We calculated density of states near the Fermi level, distance to the site's neighbours and change in volume per atom for 13 point defects in crystals that contain tungsten with rev-vdW-DF2. VASP 6.6.1 was used for all runs. The results are listed below.

```
crystal     crystal structure                      defect  DOS within 0.4 eV of the Fermi level (states/eV per atom)  mean distance to neighbours (Å)  change in volume (%)
TaWSe2S2                 P3m1                       25% P                                                      0.269                           2.3152                 -3.00
NbWS4                   P-6m2  Re-doped, cell of 24 atoms                                                      0.200                           2.4067                 -1.41
Ti2WMoTe8                P3m1   P-doped, cell of 36 atoms                                                      0.434                           2.4259                  0.28
HfWTe3S                  P3m1  Ta-doped, cell of 24 atoms                                                      0.492                           2.5149                 -1.45
Nb2WMoSe8                Pmm2  Cl-doped, cell of 24 atoms                                                      0.341                           2.5663                 -0.48
NbWTe3S                  P3m1  As-doped, cell of 24 atoms                                                      0.525                           2.5983                 -1.75
W3MoTe4Se4                 Pm                      25% Br                                                      0.301                           2.6197                 -2.39
NbWTe2Se2                P3m1                     16.7% V                                                      0.448                           2.6254                 -0.56
TaWTeSe3                 P3m1  Ga-doped, cell of 24 atoms                                                      0.544                           2.7575                  2.76
NbW2MoSe8               P-6m2                    12.5% Bi                                                      0.356                           2.7765                  2.31
HfWSe2S2                 P3m1  Bi-doped, cell of 24 atoms                                                      0.223                           2.7917                  1.99
NbWSe4                  P-3m1                    16.7% Bi                                                      0.363                           2.8628                  2.51
Nb2W2SeS7                P3m1                    4.76% Sb                                                      0.387                           2.9502                  1.54
```

In this table the change in volume per atom and the density of states near the Fermi level show no clear relation. The 6 crystals that contain tellurium have a mean density of states near the Fermi level of 0.457 states/eV per atom. The others have a mean of 0.306 states/eV per atom. Ga-doped TaWTeSe3 and Re-doped NbWS4 mark the two ends of the density of states near the Fermi level range. The value is 0.544 states/eV per atom for Ga-doped TaWTeSe3 and 0.200 states/eV per atom for Re-doped NbWS4.